The volume per atom and bulk modulus of crystals that contain aluminium from calculation

For each of 10 crystals that contain aluminium, the table gives the volume per atom and bulk modulus as calculated with SevenNet-0 in SevenNet.

```
crystal               volume per atom (Å³)  bulk modulus (GPa)
RbAlO2 (Pna2_1)                     16.160                  58
EuZnAlP2 (P2_1/m)                   20.260                  69
Al4AsP3 (Pm-3m)                     16.918                 113
ScAlCd4O7 (P6_3/mmc)                14.375                 117
AlCuSnO4 (Imma)                     11.355                 127
TaNbAl6 (C2/m)                      16.035                 128
Al3NiPt (P3m1)                      15.126                 137
AlInCdO4 (R3m)                      12.736                 146
AlGa2N3 (P3m1)                      11.361                 188
Ta3Al3C5 (P6_3/mmc)                 11.475                 209
```

The highest bulk modulus in the table belongs to Ta3Al3C5 (209 GPa), the lowest to RbAlO2 (58 GPa). The volume per atom and the bulk modulus tend to move in opposite directions in this set. AlInCdO4 does not follow this: its volume per atom is larger than that of AlCuSnO4 (12.736 Å³ against 11.355 Å³), yet its bulk modulus is higher (146 GPa against 127 GPa). Comparing TaNbAl6 with ScAlCd4O7 gives another exception, since for TaNbAl6 a larger volume per atom (16.035 Å³ against 14.375 Å³) comes together with a bulk modulus that is higher (128 GPa against 117 GPa).